Calculations with PBE in VASP 6.6.1 gave the maximum gap near the Fermi level, outward shift of the neighbours and maximum shift of a host atom shown below for 12 point defects in crystals that contain phosphorus.

```
crystal      crystal structure                                                      defect  max. gap near the Fermi level (eV)  mean outward shift of neighbours (Å)  max. shift of a host atom (Å)
AlGa2P3                   P3m1           Al-on-Ga antisite (site 1 of 2), cell of 54 atoms                               1.640                                  0.00                            0.0
Al4GaAs2P3                Imm2           As-on-P antisite (next to 4 Al), cell of 30 atoms                               1.455                                  0.07                            0.1
Al2Ga3InP6                P3m1           In-on-Ga antisite (site 2 of 3), cell of 36 atoms                               1.019                                  0.14                            0.1
Ca6BiPCl6               P4/mmm                  Cl vacancy (site 2 of 3), cell of 27 atoms                               1.000                                  0.05                            0.0
AlGaInP3                  P3m1                         Ga-on-Al antisite, cell of 24 atoms                               0.965                                  0.01                            0.0
Al2AsP                    P3m1                                As vacancy, cell of 35 atoms                               0.941                                 -0.13                            0.6
Al3GaAs2P2                  Pm            P-on-Al antisite (site 3 of 3), cell of 32 atoms                               0.659                                  0.06                            0.1
AlInAsP                    R3m                         As-on-In antisite, cell of 28 atoms                               0.591                                  0.01                            0.2
Al3Ga2As2P3                 Cm           As-on-Al antisite (next to 4 P), cell of 30 atoms                               0.554                                  0.14                            0.2
GaIn5P6                   P3m1           Ga-on-In antisite (site 3 of 5), cell of 36 atoms                               0.356                                 -0.14                            0.2
AlInSbP                   Pmm2                         Sb-on-Al antisite, cell of 32 atoms                               0.295                                  0.23                            0.4
Ga2AsP                     R3m  As-on-Ga antisite (next to 3 As and 1 P), cell of 28 atoms                               0.281                                  0.13                            0.2
```

Of all entries, the Sb-on-Al antisite in AlInSbP has the largest outward shift of the neighbours (0.23 Å). The smallest belongs to the Ga-on-In antisite in GaIn5P6 (-0.14 Å). In this table, the outward shift of the neighbours and the maximum gap near the Fermi level show no clear relation.